# Band gap on the k-point mesh, maximum atomic spin moment and formation energy for crystals that contain manganese

For 16 crystals that contain manganese, the band gap on the k-point mesh, maximum atomic spin moment and formation energy were calculated with PBE+U in VASP. The values are given below. Gaps under 0.1 eV are given as zero.

| crystal | structure | gap on the k-point mesh (eV) | max. spin moment of an atom (μB) | formation energy (eV/atom) |
|---|---|---|---|---|
| Mn3Ag2BiO8 | R-3m | 0.0 | 3.6 | −1.45 |
| MnTl3F6 | R-3 | 0.7 | 4.7 | −2.34 |
| Mn2InMo4O17 | P-3m1 | 0.0 | 3.3 | −1.75 |
| Li2NbMn3O8 | Cc | 1.4 | 3.9 | −2.37 |
| NaMn4AgO8 | Pc | 0.6 | 3.9 | −1.77 |
| NaMnGeO4 | Cmcm | 0.0 | 3.9 | −2.03 |
| CaMnSiO4 | Pnma | 3.0 | 4.6 | −3.06 |
| Mn3Bi4O6F6 | I-43m | 1.2 | 4.6 | −2.26 |
| MnCuSe2O6 | P2_1/c | 0.2 | 4.6 | −1.33 |
| Mn2CuAs2O8 | P2_1/c | 0.8 | 4.6 | −1.75 |
| BaMn3Sn4O12 | Im-3 | 0.3 | 4.6 | −2.17 |
| Ca3MnSi2O8 | C2/c | 3.5 | 4.6 | −3.23 |
| MnAg2F5 | C2/c | 1.4 | 3.9 | −2.04 |
| LiNbMnO4 | P4_322 | 2.8 | 4.6 | −2.67 |
| KNaMnO2 | Cccm | 1.5 | 4.5 | −1.69 |
| KMnCrO4 | Pnma | 0.0 | 3.6 | −2.02 |

A tendency is seen for the formation energy to be lower in crystals whose band gap on the k-point mesh is larger. KNaMnO2 and BaMn3Sn4O12 run against this. KNaMnO2 has the larger band gap on the k-point mesh (1.5 eV against 0.3 eV), but its formation energy, −1.69 eV/atom, is higher than the −2.17 eV/atom of BaMn3Sn4O12.